The density of states near the Fermi level, change in volume per atom and distance to the site's neighbours shown here were obtained from PBEsol calculations in the unnamed plane-wave code for 12 point defects in crystals that contain tin.

```json
[
  {"crystal": "Si5Sn", "crystal structure": "P-3m1", "defect": "10% P", "DOS within 0.4 eV of the Fermi level (states/eV per atom)": 0.157, "change in volume (%)": -0.96, "mean distance to neighbours (Å)": 2.3319},
  {"crystal": "CuPd2Sn", "crystal structure": "P4/mmm", "defect": "12.5% Pb", "DOS within 0.4 eV of the Fermi level (states/eV per atom)": 0.412, "change in volume (%)": 0.69, "mean distance to neighbours (Å)": 2.8138},
  {"crystal": "IrSn2", "crystal structure": "fluorite", "defect": "12.5% Ge", "DOS within 0.4 eV of the Fermi level (states/eV per atom)": 0.439, "change in volume (%)": -2.40, "mean distance to neighbours (Å)": 2.6422},
  {"crystal": "ZrTiSn2", "crystal structure": "Pmn2_1", "defect": "In-doped, cell of 32 atoms", "DOS within 0.4 eV of the Fermi level (states/eV per atom)": 0.533, "change in volume (%)": 0.04, "mean distance to neighbours (Å)": 2.9944},
  {"crystal": "Ge5Sn7", "crystal structure": "Cm", "defect": "7.14% As", "DOS within 0.4 eV of the Fermi level (states/eV per atom)": 0.231, "change in volume (%)": -1.03, "mean distance to neighbours (Å)": 2.6337},
  {"crystal": "TiSnSe", "crystal structure": "P3m1", "defect": "25% In", "DOS within 0.4 eV of the Fermi level (states/eV per atom)": 0.617, "change in volume (%)": -0.20, "mean distance to neighbours (Å)": 3.1947},
  {"crystal": "SiSn", "crystal structure": "R3m", "defect": "As-doped, cell of 32 atoms", "DOS within 0.4 eV of the Fermi level (states/eV per atom)": 0.170, "change in volume (%)": -0.90, "mean distance to neighbours (Å)": 2.6738},
  {"crystal": "CoSn2", "crystal structure": "I4/mcm", "defect": "25% Sb", "DOS within 0.4 eV of the Fermi level (states/eV per atom)": 0.555, "change in volume (%)": 0.78, "mean distance to neighbours (Å)": 3.1289},
  {"crystal": "Pt2Sn3", "crystal structure": "P6_3/mmc", "defect": "16.7% Al", "DOS within 0.4 eV of the Fermi level (states/eV per atom)": 0.301, "change in volume (%)": -3.88, "mean distance to neighbours (Å)": 2.9469},
  {"crystal": "Sn5Se7", "crystal structure": "C2/m", "defect": "6.67% Bi", "DOS within 0.4 eV of the Fermi level (states/eV per atom)": 0.335, "change in volume (%)": 0.03, "mean distance to neighbours (Å)": 2.8300},
  {"crystal": "Sn", "crystal structure": "diamond", "defect": "P-doped, cell of 32 atoms", "DOS within 0.4 eV of the Fermi level (states/eV per atom)": 0.145, "change in volume (%)": -1.14, "mean distance to neighbours (Å)": 2.6552},
  {"crystal": "SnSb2Te2S2", "crystal structure": "R-3m", "defect": "14.3% Ag", "DOS within 0.4 eV of the Fermi level (states/eV per atom)": 0.302, "change in volume (%)": -1.33, "mean distance to neighbours (Å)": 2.7450}
]
```

TiSnSe with 25% In had the highest density of states near the Fermi level of all the crystals, 0.617 states/eV per atom, whereas the density of states near the Fermi level of P-doped Sn was the lowest, 0.145 states/eV per atom. I found that a higher density of states near the Fermi level usually went together with a larger distance to the site's neighbours. IrSn2 with 12.5% Ge and Pt2Sn3 with 16.7% Al went against this. With 0.439 states/eV per atom, IrSn2 with 12.5% Ge had a higher density of states near the Fermi level than Pt2Sn3 with 16.7% Al, which had 0.301 states/eV per atom. Even so, the distance to the site's neighbours of IrSn2 with 12.5% Ge, 2.6422 Å, was smaller than that of Pt2Sn3 with 16.7% Al, 2.9469 Å.